**Worked example: the density and mean nearest-neighbour distance of crystals that contain germanium**

Here we look at 21 crystals that contain germanium. Their density and mean nearest-neighbour distance, as listed below, are results of calculations with SevenNet-l3i5, performed in SevenNet. The mean atomic mass is included for comparison. It is fixed by the formula and is not a computed result.

\begin{tabular}{lrrrr}
\hline
crystal & structure & density (g/cm³) & mean nearest-neighbour distance (Å) & mean atomic mass (u) \\
\hline
Si3Ge & Pm & 3.075 & 2.38 & 39.2 \\
HfSi2GeO8 & Imm2 & 6.248 & 1.81 & 36.3 \\
Mg2GeO4 & spinel & 4.228 & 1.89 & 26.5 \\
Fe2SiGe3 & I4mm & 7.070 & 2.40 & 59.6 \\
SiGe4Sn & C2 & 5.319 & 2.49 & 72.9 \\
Si3Ge3N8 & R-3m & 5.281 & 1.90 & 29.6 \\
Si2Ge2PbC & P3m1 & 6.125 & 2.31 & 70.1 \\
Hf4Si2GeSnO16 & P-4m2 & 7.132 & 1.81 & 50.7 \\
Mn2Co4HgGe & R-3m & 10.248 & 2.46 & 77.4 \\
ZrGeO4 & Pmn2\_1 & 5.473 & 1.97 & 38.0 \\
CuGeO2 & P4/nmm & 4.760 & 2.06 & 42.0 \\
Ca2MgGe2Pb & P-4m2 & 4.598 & 2.98 & 76.2 \\
SiGe3 & P6\_3mc & 4.471 & 2.44 & 61.5 \\
MgZnGeO4 & Imma & 5.062 & 1.89 & 32.3 \\
MnGaGe & P4/nmm & 7.144 & 2.52 & 65.8 \\
Sc2ZnGeN4 & P-6m2 & 4.672 & 2.03 & 35.5 \\
MgGeO3 & I4/mcm & 4.862 & 1.95 & 29.0 \\
Sc2Ge3Te3Se3 & C2/m & 5.467 & 2.78 & 84.3 \\
CoNiSi2Ge2 & R-3m & 6.358 & 2.36 & 53.2 \\
Mn3GeC & Pm-3m & 7.585 & 2.05 & 49.9 \\
CoRuSiGe & P2\_1 & 8.339 & 2.39 & 65.2 \\
\hline
\end{tabular}

For Si3Ge the mean nearest-neighbour distance is 2.38 Å and for CoRuSiGe it is 2.39 Å, almost the same value. The mean atomic mass, on the other hand, is 39.2 u for Si3Ge and 65.2 u for CoRuSiGe. In most cases, a crystal whose mean nearest-neighbour distance is larger also has a mean atomic mass that is higher. Not every crystal fits this picture. For Sc2ZnGeN4 the mean nearest-neighbour distance is 2.03 Å, which is larger than the 1.81 Å of Hf4Si2GeSnO16, but for Hf4Si2GeSnO16 the mean atomic mass is 50.7 u, and that of Sc2ZnGeN4, 35.5 u, is lower.